## Point defects in crystals that contain antimony: distance to the site's neighbours, change in volume per atom and maximum gap near the Fermi level

Each row is one of 7 point defects in crystals that contain antimony. The columns give the distance to the site's neighbours, change in volume per atom and maximum gap near the Fermi level. These are calculated values, obtained with PBE+D3 in CP2K 2026.2.

\begin{tabular}{lrrrrr}
\hline
crystal & crystal structure & defect & mean distance to neighbours (Å) & change in volume (\%) & max. gap near the Fermi level (eV) \\
\hline
AlGa3Sb2As2 & P-4m2 & 16.7\% Zn & 2.492 & -0.88 & 0.23 \\
AlGa2Sb2As & Imm2 & Si-doped, cell of 30 atoms & 2.417 & -1.99 & 0.24 \\
Sb2Te2S & P1 & Bi-doped, cell of 30 atoms & 2.840 & 1.15 & 0.30 \\
Sb2Te3 & R-3m & 12.5\% Mg & 3.023 & -2.22 & 0.32 \\
Sb2S3 & R-3m & Cl-doped, −0.5\% biaxial strain in the (0001) plane, cell of 35 atoms & 3.030 & 1.42 & 0.40 \\
Bi2Sb2Se3S3 & Pm & 16.7\% P & 2.699 & -0.83 & 0.80 \\
Al3SbAs2 & P3m1 & P-doped, cell of 24 atoms & 2.402 & -3.25 & 0.98 \\
\hline
\end{tabular}

Among these crystals, the maximum gap near the Fermi level of P-doped Al3SbAs2 is largest, at 0.98 eV. The maximum gap near the Fermi level of AlGa3Sb2As2 with 16.7% Zn is smallest, at 0.23 eV. Knowing the change in volume per atom of a crystal here does not help predict its maximum gap near the Fermi level.